### Films that contain oxygen, calculated ionisation energy and band gap

The table lists 8 films that contain oxygen with their ionisation energy and band gap, calculated with LDA in Quantum ESPRESSO. Relaxation of the structures had been done with HSE06 in advance.

```
crystal        crystal structure    film  ionisation energy (eV)  band gap (eV)
ScZrTaO6(100)             P4_2nm   9.6 Å                   7.948          3.497
HfO2(101)               P4_2/nmc  14.6 Å                   7.096          4.150
In2O3(11-20)                R-3c  11.0 Å                   6.923          0.639
Ca2SnO4(100)                Pbam  14.3 Å                   5.906          1.763
YTaO4(110)                  C2/c  14.2 Å                   5.631          3.877
LaNbO4(110)                 C2/c  14.6 Å                   5.603          4.003
Sr2TiO4(100)              I4/mmm   9.7 Å                   4.302          1.790
La2O3(10-11)               P-3m1  11.8 Å                   2.668          1.237
```

No tendency linking the ionisation energy to the band gap can be made out from these values.